## Computed minimum optical phonon frequency and mean nearest-neighbour distance for a set of crystals of three elements

The following table reports calculated minimum optical phonon frequency and mean nearest-neighbour distance for 11 crystals of three elements. The calculations were made with PBEsol, and VASP was used throughout.

```
crystal         structure  min. optical phonon at Γ (cm⁻¹)  mean nearest-neighbour distance (Å)
Ba3BiN              Pm-3m                          −176.13                                 2.99
LiCdAu6            P4/mmm                            57.91                                 2.83
InTlPt       half-Heusler                           108.95                                 2.81
TiV2W             Heusler                           187.87                                 2.65
CsCaH3   cubic perovskite                           113.91                                 2.46
LiAlCl4             P-42c                            44.22                                 2.19
ZrHf2O6              Immm                            95.89                                 2.17
YAl2N3              P-3m1                           138.11                                 2.14
KHBr2              I4/mcm                            36.89                                 2.13
ScBN2               P-6m2                          −731.09                                 1.92
GeSiC2             P6_3mc                           121.17                                 1.90
```

The values of the mean nearest-neighbour distance and those of the minimum optical phonon frequency vary independently of one another, as far as this table shows.

Negative values in the phonon table are to be read as imaginary frequencies, and their presence shows that the structure, in this form, is not stable.